# Crystals of three elements: Poisson's ratio, Young's modulus and volume per atom

Calculated values of the Poisson's ratio, Young's modulus and volume per atom are reported here for 10 crystals of three elements. All calculations used MACE-MPA-0 as implemented in MACE.

| crystal | Poisson's ratio | Young's modulus (GPa) | volume per atom (Å³) |
|---|---|---|---|
| MnCuS2 (R-3m) | 0.285 | 81.21 | 16.678 |
| MgTiS3 (P1) | 0.202 | 65.93 | 20.166 |
| AlMo4Se8 (F-43m) | 0.308 | 95.27 | 20.831 |
| Sc5Ga2N7 (C2/m) | 0.251 | 294.36 | 10.962 |
| MnFe2Co (R-3m) | 0.343 | 127.69 | 11.158 |
| CoPdGe2 (Pmm2) | 0.383 | 87.16 | 14.438 |
| CoNiPt2 (Pmmm) | 0.315 | 255.17 | 13.514 |
| WMo7N8 (P3m1) | 0.274 | 500.72 | 9.939 |
| HfMoC (P3m1) | 0.382 | 151.33 | 13.665 |
| VCoSi (half-Heusler) | 0.332 | 195.07 | 13.646 |

In general, the volume per atom is smaller where the Young's modulus is higher, although the trend is not strict. The tendency does not hold for AlMo4Se8 and MnCuS2. Although AlMo4Se8 has a higher Young's modulus (95.27 GPa, against 81.21 GPa for MnCuS2), its volume per atom of 20.831 Å³ is larger than the 16.678 Å³ of MnCuS2.